Crystals of space group Amm2 that contain arsenic and their mean nearest-neighbour distance, lattice parameter c and band gap

We calculated the mean nearest-neighbour distance, lattice parameter c and band gap of 11 crystals of space group Amm2 that contain arsenic with r2SCAN+D3(BJ)-ATM, using the unnamed plane-wave code. The results are given in the table.

| crystal | mean nearest-neighbour distance (Å) | c (Å) | band gap (eV) |
|---|---|---|---|
| GaIn3BiAs3 | 2.6228 | 12.340 | 0.00 |
| In4SbAs2P | 2.6187 | 12.301 | 0.00 |
| Ga3InSb3As | 2.6083 | 12.227 | 0.00 |
| GaIn3SbAs3 | 2.6019 | 12.212 | 0.00 |
| GaIn3As3P | 2.5024 | 11.862 | 0.39 |
| AlGa2InAs4 | 2.4680 | 11.545 | 0.89 |
| GaAl3As4 | 2.4475 | 11.301 | 1.61 |
| Al4SbAs2P | 2.4377 | 11.463 | 1.05 |
| Ga4SbAs2P | 2.4256 | 11.418 | 0.23 |
| Ga3InAsP3 | 2.3836 | 11.223 | 1.38 |
| Ga3InAsN3 | 2.0252 | 9.822 | 0.00 |

The largest lattice parameter c in the table is that of GaIn3BiAs3, 12.340 Å. The smallest is that of Ga3InAsN3, 9.822 Å. The lattice parameter c tends to be larger in crystals whose mean nearest-neighbour distance is larger. GaAl3As4 and Al4SbAs2P go against this tendency. The mean nearest-neighbour distance of GaAl3As4 is larger (2.4475 Å against 2.4377 Å), yet its lattice parameter c is smaller (11.301 Å against 11.463 Å). Replacing one element by the next in its group does not shift the lattice parameter c in a fixed direction: Al4SbAs2P 11.463 Å, Ga4SbAs2P 11.418 Å, In4SbAs2P 12.301 Å.